Results for crystals that contain cadmium: minimum direct gaps

Below are 9 crystals that contain cadmium. Their minimum direct gaps come from LDA calculations run in PySCF. All structures used here come from an earlier relaxation with rev-vdW-DF2. The mean atomic mass needs no calculation of the crystal. It is fixed by the chemical formula.

| crystal | mean atomic mass (u) | minimum direct gap (eV) |
|---|---|---|
| CdPbI4 (P2/m) | 137.9 | 2.328 |
| CdPbBr4 (P2/m) | 106.5 | 2.849 |
| CdPb3O4 (P4mm) | 99.8 | 1.490 |
| CdBr2 (R-3m) | 90.7 | 2.610 |
| CdSnSeS (R3m) | 85.5 | 0.620 |
| CdPbCl4 (P2/m) | 76.9 | 3.344 |
| CdS (P3_221) | 72.2 | 0.888 |
| CdSnO2 (P4mm) | 65.8 | 1.138 |
| CdSnCl4 (C2/m) | 62.2 | 3.043 |

- The minimum direct gap ranges from 0.620 eV for CdSnSeS up to 3.344 eV for CdPbCl4.
- The mean atomic masses do not follow the minimum direct gaps in any clear way in these data.
- Replacing one element by the next heavier one of its group lowers the minimum direct gap each time: CdPbCl4 3.344 eV, CdPbBr4 2.849 eV, CdPbI4 2.328 eV.